The rows hold 11 crystals of space group P3m1. Their bulk modulus and elastic constant C33 are calculated values, obtained with MACE-MPA-0 in MACE.

| crystal | bulk modulus (GPa) | C33 (GPa) |
|---|---|---|
| InAgSe2 | 40.6 | 67 |
| Hg4SeS3 | 45.4 | 78 |
| In3SbP2 | 53.3 | 89 |
| GaAlSb2 | 51.0 | 99 |
| AlGa3Sb3As | 52.4 | 108 |
| In3AsP2 | 63.0 | 111 |
| Zn6Cd2Se3S5 | 56.8 | 114 |
| Ge7Sn | 67.2 | 136 |
| AlGa2As2N | 82.7 | 180 |
| HfTaC | 179.6 | 312 |
| TaNbWP3 | 226.2 | 438 |

At the top for bulk modulus stands TaNbWP3, with 226.2 GPa. At the bottom stands InAgSe2, with 40.6 GPa. Where the bulk modulus is higher, the elastic constant C33 is mostly higher too. In3SbP2 and GaAlSb2 go against this. In3SbP2 has the higher bulk modulus (53.3 GPa against 51.0 GPa) but the lower elastic constant C33 (89 GPa against 99 GPa).